### Calculated density of states near the Fermi level, degree of spin polarisation near the Fermi level and maximum atomic spin moment of crystals that contain arsenic

The calculations covered 9 crystals that contain arsenic. They were done in SIESTA 5.4.2 with PW91. The table records the density of states near the Fermi level, degree of spin polarisation near the Fermi level and maximum atomic spin moment for each. The geometries came from an earlier relaxation with PBEsol.

| crystal | structure | DOS within 0.2 eV of the Fermi level (states/eV per atom) | degree of spin polarisation (%) | max. spin moment of an atom (μB) |
|---|---|---|---|---|
| BaCoPtAs2 | I-4m2 | 0.7 | 9.1 | 1.106 |
| Mn2Cu2AsP | P4mm | 0.6 | 16.6 | 2.440 |
| BaCo2As2 | I4/mmm | 0.9 | 22.7 | 0.228 |
| Mn2Cu2PbAs | P4mm | 0.4 | 28.7 | 3.836 |
| Mn2Cu2BiAs | P4mm | 0.5 | 35.0 | 3.848 |
| Mn2Cu2SbAs | P4mm | 0.6 | 42.1 | 3.680 |
| Fe2Ni2AsP | R-3m | 1.0 | 60.2 | 0.819 |
| CsFe2As2 | I4/mmm | 0.8 | 66.5 | 1.011 |
| Zn3CrAs2Cl2 | Cmm2 | 0.2 | 96.1 | 3.697 |

We saw a tendency in the table. Where the maximum atomic spin moment was larger, the density of states near the Fermi level was mostly lower. Compare Mn2Cu2BiAs with Zn3CrAs2Cl2. The maximum atomic spin moment of Mn2Cu2BiAs was 3.848 μB, that of Zn3CrAs2Cl2 was 3.697 μB. The density of states near the Fermi level came to 0.5 states/eV per atom and 0.2 states/eV per atom. So the density of states near the Fermi level of Mn2Cu2BiAs was higher, against the tendency. Fe2Ni2AsP had the highest density of states near the Fermi level in the table, 1.0 states/eV per atom. Zn3CrAs2Cl2 had the lowest, 0.2 states/eV per atom. Compare Mn2Cu2SbAs with Zn3CrAs2Cl2. Their maximum atomic spin moment values were close, 3.680 μB and 3.697 μB. Their density of states near the Fermi level values, 0.6 states/eV per atom and 0.2 states/eV per atom, were clearly apart.